## Crystals that contain indium: calculated minimum direct gaps

For 17 crystals that contain indium, the following table gives the minimum direct gaps. These values come from calculations with rSCAN, carried out in VASP 6.6.1. Before these calculations, the crystal structures had been relaxed with a different method, namely PBE. Unlike the other columns, the mean atomic mass is not computed from the calculations. It is fixed by the formula alone.

| crystal | structure | mean atomic mass (u) | minimum direct gap (eV) |
|---|---|---|---|
| Al3InO6 | Pm | 29.18 | 2.4 |
| KInH2O2 | Amm2 | 31.32 | 1.7 |
| In2Si2O7 | C2/m | 36.16 | 3.3 |
| AlInO3 | R32 | 37.96 | 3.3 |
| AlInO3 | R3c | 37.96 | 2.9 |
| InBN2 | R3m | 38.41 | 1.0 |
| Al2In3BN6 | Cm | 41.11 | 1.4 |
| ScInO3 | P6_3/mmc | 41.55 | 2.7 |
| Y3Al2InN6 | P3m1 | 43.30 | 1.5 |
| ScInN2 | P-3m1 | 46.95 | 1.6 |
| GaInN2 | P3m1 | 53.14 | 0.5 |
| ScIn5N6 | Cm | 58.59 | 0.7 |
| YIn2N3 | Immm | 60.09 | 0.9 |
| AlIn4AsP4 | Imm2 | 68.51 | 1.0 |
| GaIn3As2P2 | Cm | 78.25 | 0.2 |
| AlGaIn2As4 | R3m | 78.25 | 0.2 |
| CsInCl2 | Cmcm | 79.66 | 2.1 |

If we order the crystals by mean atomic mass, we see that those with a higher mean atomic mass mostly have a smaller minimum direct gap, though not in every case. CsInCl2 and GaInN2 run against this tendency. CsInCl2 has the higher mean atomic mass (79.66 u against 53.14 u), while its minimum direct gap of 2.1 eV is larger than the 0.5 eV of GaInN2.

A further exception is AlInO3 (R32): its mean atomic mass of 37.96 u is higher than the 29.18 u of Al3InO6, yet its minimum direct gap, 3.3 eV, is larger than that of Al3InO6, 2.4 eV. A mean minimum direct gap of 2.7 eV is found for the 6 crystals that contain oxygen, against 1.0 eV for all the rest. These calculations cannot tell us whether each of the crystals can be made, and some of them have so far existed only on paper.